In this experiment the density of states near the Fermi level and c-axis product of resistivity and mean free path of 18 crystals of three elements were computed with PBEsol, and GPAW 26.7.0 was used for all runs. The table collects the results.

```
crystal	DOS within 0.2 eV of the Fermi level (states/eV per atom)	c-axis product of resistivity and mean free path (×10⁻¹⁶ Ω m²)
AlNiRu (P3m1)	0.938	11.2
Al3CoCu (P3m1)	0.275	24.5
TiAl2Cu (P3m1)	0.740	18.1
TaNbGe (P3m1)	0.531	14.4
LaAlGe (P-6m2)	0.191	62.9
CuAgPt (P3m1)	0.357	12.4
TiTaGe2 (P4/mmm)	0.701	9.7
HfNbC2 (R-3m)	0.309	9.7
WSiGe2 (P-4m2)	0.987	13.7
NbCrC (P3m1)	0.473	12.2
TaWC (R3m)	0.514	9.4
AlCuAg2 (I-4m2)	0.312	10.1
TiTaMo2 (P4mm)	1.014	7.1
NbWC (R3m)	0.589	8.3
RuWC (R3m)	0.613	23.0
LiTiS2 (P-3m1)	0.487	51.4
LaRu2P2 (I4/mmm)	0.494	8.3
NiPtGe (I-4m2)	0.312	6.2
```

In the c-axis product of resistivity and mean free path column, the top value is found for LaAlGe and the bottom value for NiPtGe, 62.9 ×10⁻¹⁶ Ω m² and 6.2 ×10⁻¹⁶ Ω m² respectively. Sorting by c-axis product of resistivity and mean free path does not put the density of states near the Fermi level values into any recognisable order.